# Results for crystals of three elements, density, minimum optical phonon frequency and maximum zone-centre phonon frequency without LO shift

Below are the density, minimum optical phonon frequency and maximum zone-centre phonon frequency without LO shift for 14 crystals of three elements, calculated with optB88-vdW as implemented in CP2K.

| crystal | density (g/cm³) | min. optical phonon at Γ (cm⁻¹) | max. phonon at Γ, no LO shift (cm⁻¹) |
|---|---|---|---|
| InTlTe2 (I4/mcm) | 6.892 | 21.3 | 173.79 |
| AuSnAs (C2) | 8.212 | 46.0 | 219.74 |
| In3As2P (I-4m2) | 5.027 | 41.7 | 285.58 |
| La2CdS4 (spinel) | 4.189 | 21.9 | 295.36 |
| GaInS2 (P6_3mc) | 4.179 | -84.9 | 313.98 |
| ZnSnP2 (P-4m2) | 4.331 | 84.2 | 317.48 |
| TiAlPt2 (P4/mmm) | 12.796 | 74.1 | 319.66 |
| W3Te5S (Cm) | 8.660 | 44.2 | 346.76 |
| NbSnS4 (P-3m1) | 4.348 | 32.2 | 357.95 |
| AlWS4 (Cmmm) | 4.863 | -128.8 | 430.99 |
| ZrHfO4 (P-4m2) | 8.260 | -48.8 | 642.28 |
| HfSiO4 (Cmmm) | 7.345 | 187.8 | 859.86 |
| SrSiN2 (P4/nmm) | 4.609 | 77.6 | 903.53 |
| GaBN2 (P3m1) | 5.078 | 267.5 | 1027.83 |

In this table the density and the minimum optical phonon frequency show no clear relation to each other. Despite a very similar density, 5.027 g/cm³ and 5.078 g/cm³, the minimum optical phonon frequency of In3As2P (41.7 cm⁻¹) is clearly different from that of GaBN2 (267.5 cm⁻¹). Keep in mind that a negative value in this phonon table is really an imaginary frequency. An imaginary frequency indicates that the structure is unstable in this form.